## Formation energy, density and mean nearest-neighbour distance for a set of crystals of two elements

For 9 crystals of two elements, we calculated the formation energy, density and mean nearest-neighbour distance with LDA in VASP, and the results are collected in the table below. From the formula alone, the mean atomic mass is fixed, so it is not a computed result.

| crystal | formation energy (eV/atom) | density (g/cm³) | mean atomic mass (u) | mean nearest-neighbour distance (Å) |
|---|---|---|---|---|
| CeTe (zinc blende) | -0.4933 | 5.178 | 133.86 | 3.0323 |
| Hg2Sn (antifluorite) | 0.0347 | 10.922 | 173.30 | 2.9499 |
| CdTe (P6_3/mmc) | -0.2108 | 6.249 | 120.00 | 2.7819 |
| Zn2Si (antifluorite) | 0.1174 | 5.515 | 52.95 | 2.4951 |
| Pd3As (I-4) | -0.3662 | 11.183 | 98.55 | 2.4651 |
| AlCu (C2/m) | -0.2482 | 5.668 | 45.26 | 2.4234 |
| Fe4P (Pm-3m) | 0.4983 | 6.610 | 50.87 | 2.1646 |
| HfO2 (I4_1/amd) | -3.9478 | 8.633 | 70.16 | 2.0343 |
| WO2 (rutile) | -2.3058 | 11.026 | 71.95 | 1.9575 |

The mean nearest-neighbour distance ranges from 1.9575 Å for WO2 to 3.0323 Å for CeTe. A larger mean nearest-neighbour distance is, for most entries, accompanied by a higher mean atomic mass. Exceptions do occur. AlCu has a larger mean nearest-neighbour distance than WO2 (2.4234 Å against 1.9575 Å), yet its mean atomic mass is lower (45.26 u against 71.95 u). The mean nearest-neighbour distance hardly distinguishes Pd3As (2.4651 Å) from AlCu (2.4234 Å), but the mean atomic mass does, at 98.55 u and 45.26 u.